We calculated the densities of states near the Fermi level of 9 crystals that contain molybdenum with LDA, running the calculations in VASP 6.6.1. The table gathers the results. Before these calculations, the crystal structures had been relaxed with a different method, PBEsol. One column needs no calculation at all: the mean atomic mass comes straight from the formula.

| crystal | structure | mean atomic mass (u) | DOS within 0.2 eV of the Fermi level (states/eV per atom) |
|---|---|---|---|
| MoCS | Cmc2_1 | 46.7 | 0.203 |
| ZrIrMo2Si4 | Pm | 73.5 | 0.752 |
| MoSiO5 | Amm2 | 29.1 | 0.167 |
| TaMo | Cmmm | 138.4 | 0.645 |
| WMo | Imma | 139.9 | 0.534 |
| MoP2 | C2/m | 52.6 | 0.228 |
| CuMo | P4/mmm | 79.7 | 0.679 |
| TiMoGe | P-62m | 72.1 | 0.885 |
| BaMoS3 | P6_3/mmc | 65.9 | 0.507 |

For density of states near the Fermi level, the table runs from 0.167 states/eV per atom for MoSiO5 up to 0.885 states/eV per atom for TiMoGe. In this table, mean atomic mass and density of states near the Fermi level tend to move in the same direction, with a higher mean atomic mass in most cases pairing with a higher density of states near the Fermi level. The trend breaks for WMo and TiMoGe: WMo has a higher mean atomic mass (139.9 u, against 72.1 u for TiMoGe), but the density of states near the Fermi level of WMo is lower, at 0.534 states/eV per atom against 0.885 states/eV per atom.